Each of the 8 crystals of space group P-31m that contain chlorine in the table was calculated with rev-vdW-DF2 in VASP 6.6.1, and the rows give the resulting volume per atom, lattice parameter c and formation energy.

| crystal | volume per atom (Å³) | c (Å) | formation energy (eV/atom) |
|---|---|---|---|
| ZrSnCl6 | 30.3 | 7.14 | −1.62 |
| ZrGeCl6 | 28.2 | 6.74 | −1.54 |
| ZrHfCl6 | 25.9 | 5.99 | −1.90 |
| HfCl3 | 23.3 | 5.99 | −1.81 |
| ZrTiCl6 | 24.9 | 5.88 | −1.88 |
| NbMnCl6 | 24.4 | 5.88 | −1.31 |
| SnCl3 | 27.2 | 5.85 | −0.98 |
| TiCl3 | 22.3 | 5.83 | −1.79 |

Crystals with a larger lattice parameter c tend to have a larger volume per atom as well. The tendency does not hold for HfCl3 compared with SnCl3. With 5.99 Å its lattice parameter c is larger than the 5.85 Å of SnCl3, while its volume per atom of 23.3 Å³ is smaller than 27.2 Å³.